For 11 crystals that contain nitrogen, the heat capacity at 300 K, bulk modulus and c-axis thermal expansion coefficient at 300 K were calculated with PBEsol using VASP. The results are collected in the following table. Unlike the other columns, the mean atomic mass is not obtained from the calculations but from the composition.

| crystal | isobaric heat capacity at 300 K (J/(K·mol of atoms)) | bulk modulus (GPa) | c-axis thermal expansion coefficient at 300 K (×10⁻⁶/K) | mean atomic mass (u) |
|---|---|---|---|---|
| ZrMoN2 (P-6m2) | 20.2 | 300.6 | −16.70 | 53.80 |
| AlBN2 (P-4m2) | 13.0 | 268.6 | 2.14 | 16.45 |
| Al2InP2N (P3m1) | 20.3 | 96.1 | 2.35 | 40.79 |
| Ga2PN (P3m1) | 20.8 | 111.4 | 3.47 | 46.11 |
| TaVN2 (P-6m2) | 17.9 | 351.3 | 3.78 | 64.98 |
| TiSiN2 (R-3m) | 16.6 | 288.3 | 4.58 | 25.99 |
| Y2ScInN4 (P4mm) | 20.9 | 175.7 | 4.62 | 49.20 |
| ZrTaCN (P4/mmm) | 19.4 | 296.8 | 6.74 | 74.55 |
| Sc2InN3 (I4/mmm) | 20.1 | 199.5 | 8.05 | 41.13 |
| YScAlN3 (P3m1) | 19.5 | 202.9 | 8.99 | 33.81 |
| GaIn2N3 (P-3m1) | 21.8 | 191.4 | 12.50 | 56.90 |

Of the crystals in the table, GaIn2N3 has the highest heat capacity at 300 K (21.8 J/(K·mol of atoms)) and AlBN2 the lowest (13.0 J/(K·mol of atoms)). Crystals with a higher bulk modulus tend to have a lower heat capacity at 300 K. ZrMoN2 and AlBN2 run against this tendency. ZrMoN2 has the higher bulk modulus of the two (300.6 GPa against 268.6 GPa), yet its heat capacity at 300 K is higher (20.2 J/(K·mol of atoms) against 13.0 J/(K·mol of atoms)). The mean heat capacity at 300 K is 20.8 J/(K·mol of atoms) among the 4 crystals that contain indium and 18.2 J/(K·mol of atoms) among those that do not.